## Table of effective hole masses for crystals that contain indium

Calculated values of effective hole masses for 9 crystals that contain indium follow. Method: r2SCAN. Program: VASP. All calculations use structures relaxed earlier with PBEsol. The mean atomic mass is taken from the formula, not from any calculation.

| crystal | mean atomic mass (u) | hole mass (mₑ) |
|---|---|---|
| In2SiGeO7 (Cm) | 40.21 | 1.905 |
| GaInSeS (P2_1) | 73.89 | 0.443 |
| GaInSe2 (Pmn2_1) | 85.62 | 0.452 |
| In5As2P3 (R3m) | 81.69 | 0.124 |
| YAl2InN4 (Cm) | 39.21 | 1.549 |
| La2ScInO6 (P2_1/c) | 53.36 | 1.176 |
| AlInO3 (Cm) | 37.96 | 2.901 |
| AlGa2In3N6 (Cm) | 49.58 | 0.358 |
| GaInS2 (Pmn2_1) | 62.17 | 0.497 |

Where the mean atomic mass is higher, the effective hole mass is mostly smaller. Against this, GaInSe2 has a higher mean atomic mass than AlGa2In3N6 (85.62 u against 49.58 u) but a larger effective hole mass (0.452 mₑ against 0.358 mₑ).